Crystals that contain fluorine, calculated band gap and minimum optical phonon frequency

The table lists 9 crystals that contain fluorine with their band gap and minimum optical phonon frequency, calculated with r2SCAN in the unnamed code.

| crystal | band gap (eV) | min. optical phonon at Γ (cm⁻¹) |
|---|---|---|
| BaAsF (Cmcm) | 0.00 | 79.5 |
| HgF2 (fluorite) | 1.50 | 191.6 |
| Sr2Cu2SeSF2 (P4mm) | 1.89 | 55.9 |
| KZnF3 (cubic perovskite) | 4.64 | 131.9 |
| Ca3PbF8 (Pm-3m) | 5.50 | 106.0 |
| K2GeF6 (P-3m1) | 7.27 | 86.1 |
| MgF2 (fluorite) | 7.34 | 256.7 |
| CsMgF3 (cubic perovskite) | 7.99 | 157.3 |
| Cs2SiF6 (Fm-3m) | 8.09 | 65.9 |

The band gap is of no clear help in judging the minimum optical phonon frequency for these crystals. A clear difference in the minimum optical phonon frequency (86.1 cm⁻¹ against 256.7 cm⁻¹) is found between K2GeF6 and MgF2, despite almost equal band gaps (7.27 eV against 7.34 eV).